Films that contain lithium: work function, surface energy and mean nearest-neighbour distance

Listed below are 12 films that contain lithium, each with its work function, surface energy and mean nearest-neighbour distance, all calculated with PBEsol as implemented in the unnamed code.

| crystal | crystal structure | film | work function (eV) | surface energy (J/m²) | mean nearest-neighbour distance (Å) |
|---|---|---|---|---|---|
| Li4Ag2PbBi(11-20) | R3m | 7.1 Å | 3.996 | 0.66 | 2.7263 |
| LiAuAsCl(010) | Pmmn | 9.5 Å | 4.657 | 0.48 | 2.4507 |
| Li2AuP(0001) | P6_3/mmc | 3.9 Å | 1.413 | 0.45 | 2.4614 |
| Li4MgHg2Ge(11-20) | R3m | 9.1 Å | 3.657 | 0.71 | 2.6965 |
| NaLiGa8(010) | C2/m | 8.4 Å | 3.929 | 0.67 | 2.6340 |
| LiAlSi(001) | P4/nmm | 6.6 Å | 3.223 | 0.41 | 2.6701 |
| Li2VO2F(100) | C2/m | 8.8 Å | 3.088 | 2.00 | 1.9106 |
| Li2CdAg(110) | F-43m | 4.6 Å | 3.548 | 0.77 | 2.7814 |
| CaLi2(10-10) | P6_3/mmc | 10.6 Å | 2.848 | 0.55 | 3.1705 |
| LiMgAs(100) | P4/nmm | 11.8 Å | 3.681 | 0.86 | 2.5567 |
| Na2LiNi3O6(001) | P-1 | 18.6 Å | 3.497 | 0.54 | 1.9562 |
| Li2Ga(010) | Cmcm | 18.7 Å | 3.666 | 1.31 | 2.6570 |

Within this set, the largest mean nearest-neighbour distance belongs to CaLi2(10-10) (3.1705 Å), while the smallest mean nearest-neighbour distance is found for Li2VO2F(100) (1.9106 Å). Comparing the mean nearest-neighbour distance with the surface energy across the table reveals no consistent pattern. With a mean nearest-neighbour distance of 2.6340 Å, NaLiGa8(010) closely matches Li2Ga(010) (2.6570 Å), but the surface energy of NaLiGa8(010), 0.67 J/m², is clearly distinct from the 1.31 J/m² of Li2Ga(010).